The following table gives elastic constant C44, formation energy and elastic constant C11 for 12 crystals of three elements, as calculated by UPET 0.3.1 at the PET-OMAD-S level.

| crystal | C44 (GPa) | formation energy (eV/atom) | C11 (GPa) |
|---|---|---|---|
| NaGaSe2 (R-3m) | 24 | −0.7330 | 87 |
| CuSnP2 (I-42d) | 22 | −0.0099 | 84 |
| Na3LiBr4 (P-43m) | 2 | −1.5807 | 16 |
| CdPb3Te4 (R-3m) | 25 | −0.3431 | 62 |
| Al5BiSb4 (I-4m2) | 36 | −0.0701 | 92 |
| CsInS2 (I-42d) | 9 | −0.9424 | 61 |
| TiTaGe2 (R-3m) | 98 | −0.3065 | 211 |
| Y3GaN4 (P-43m) | 37 | −1.2123 | 151 |
| HfTa3C4 (P4/mmm) | 116 | −0.7894 | 494 |
| Ga3InN4 (I4/mmm) | 164 | −0.0265 | 301 |
| TaAgAs2 (R-3m) | 2 | −0.0450 | 97 |
| Na3PSe3 (P2_13) | 11 | −0.7631 | 33 |

The data show a general tendency for elastic constant C11 to increase as elastic constant C44 increases. CdPb3Te4 and TaAgAs2 do not follow this tendency. The elastic constant C44 of CdPb3Te4 is higher (25 GPa vs. 2 GPa), yet its elastic constant C11 is lower than that of TaAgAs2 (62 GPa vs. 97 GPa).